This table contains 11 films with (10-11) faces with their ionisation energy, band gap and electron affinity, calculated with HSE06 in VASP 6.6.1.

| crystal | crystal structure | film | ionisation energy (eV) | band gap (eV) | electron affinity (eV) |
|---|---|---|---|---|---|
| SrTa2O6(10-11) | P-31m | 10.4 Å | 8.19 | 5.95 | 2.24 |
| ZnGeO3(10-11) | R-3 | 16.5 Å | 8.15 | 3.61 | 4.53 |
| GaSiO3(10-11) | P-31m | 10.1 Å | 7.84 | 4.77 | 3.08 |
| TiZnO3(10-11) | R-3 | 16.7 Å | 7.75 | 4.63 | 3.12 |
| Sc6TeO12(10-11) | R-3 | 11.8 Å | 7.20 | 4.68 | 2.51 |
| MgGeO3(10-11) | R-3 | 16.4 Å | 7.05 | 4.33 | 2.72 |
| Hf2CN4(10-11) | P-3m1 | 14.2 Å | 6.24 | 3.70 | 2.55 |
| CaSnO3(10-11) | R-3 | 18.2 Å | 6.05 | 3.78 | 2.27 |
| Si(10-11) | P6_3/mmc | 10.3 Å, H-capped | 5.01 | 1.49 | 3.52 |
| SrMg2As2(10-11) | P-3m1 | 16.9 Å | 4.15 | 2.05 | 2.10 |
| La2O3(10-11) | P-3m1 | 8.9 Å | 2.96 | 2.10 | 0.85 |

In most cases, the higher the ionisation energy, the larger the band gap. The tendency does not hold for ZnGeO3(10-11) compared with Sc6TeO12(10-11). Although ZnGeO3(10-11) has the higher ionisation energy (8.15 eV, against 7.20 eV for Sc6TeO12(10-11)), its band gap of 3.61 eV is smaller than the 4.68 eV of Sc6TeO12(10-11). Ionisation energy is almost equal for SrTa2O6(10-11) (8.19 eV) and ZnGeO3(10-11) (8.15 eV), whereas band gap is 5.95 eV and 3.61 eV respectively.